## Comparison of crystals of three elements by Debye temperature, bulk modulus and mean nearest-neighbour distance

This entry collects 7 crystals of three elements. For each one, the Debye temperature, bulk modulus and mean nearest-neighbour distance were calculated with r2SCAN, and the runs were done in GPAW 26.7.0.

| crystal | structure | elastic Debye temperature (K) | bulk modulus (GPa) | mean nearest-neighbour distance (Å) |
|---|---|---|---|---|
| ZrTaC2 | P4/mmm | 642.7 | 281 | 2.278 |
| Zn4SeS3 | P-43m | 341.0 | 76 | 2.348 |
| Ca3SiS | Imma | 316.7 | 41 | 2.779 |
| MnBeSe2 | P-4m2 | 297.5 | 66 | 2.341 |
| CdSnAs2 | I-42d | 234.2 | 55 | 2.631 |
| Pb4SeS3 | Pmmm | 223.0 | 57 | 2.990 |
| ZnIn2Se4 | P-42m | 221.6 | 41 | 2.509 |

By and large, the mean nearest-neighbour distance and the bulk modulus move in opposite directions here: where the mean nearest-neighbour distance is larger, the bulk modulus is usually lower. There are exceptions, Pb4SeS3 among them. Its mean nearest-neighbour distance (2.990 Å) is larger than that of ZnIn2Se4 (2.509 Å), while its bulk modulus (57 GPa) is higher than that of ZnIn2Se4 (41 GPa). At 2.990 Å, Pb4SeS3 tops the table in mean nearest-neighbour distance, while ZrTaC2 sits at the bottom with 2.278 Å.